Crystals of space group R-3 and their band gap, density and volume per atom

Below you'll find the band gap, density and volume per atom of 11 crystals of space group R-3. Everything was calculated in VASP at the PBEsol level. Just to be clear, the mean atomic mass comes from the formula, not from the calculations.

```
crystal     band gap (eV)  density (g/cm³)  mean atomic mass (u)  volume per atom (Å³)
C                   3.329             3.59                 12.01                  5.55
NbAl10Mo            0.000             4.07                 38.22                 15.59
TiTaAl10            0.000             4.31                 41.55                 15.99
CuSbC2O6            1.028             4.59                 30.53                 11.06
TiZnBr6             1.039             4.86                 74.08                 25.30
AlCoO3              1.168             5.23                 26.78                  8.50
Li2NbBiSe6          0.000             5.90                 78.96                 22.23
WSe3O12             1.004             6.16                 38.30                 10.32
LuSbO3              2.769             7.92                 68.95                 14.45
Pd2PtTe6            0.000             9.01                130.39                 24.04
La3Pt2              0.000            10.04                161.38                 26.69
```

In most cases, a crystal with a higher density also has a higher mean atomic mass. One exception is AlCoO3 against TiTaAl10: AlCoO3 has the higher density (5.23 g/cm³ versus 4.31 g/cm³), but its mean atomic mass is lower, 26.78 u versus 41.55 u. Why is TiTaAl10 less dense than AlCoO3 when its atoms are heavier? Each atom in TiTaAl10 occupies 15.99 Å³, compared with 8.50 Å³ in AlCoO3, and that extra room outweighs the extra mass. If you split off the 3 crystals that contain aluminium, their average density is 4.54 g/cm³, compared with 6.51 g/cm³ for the others.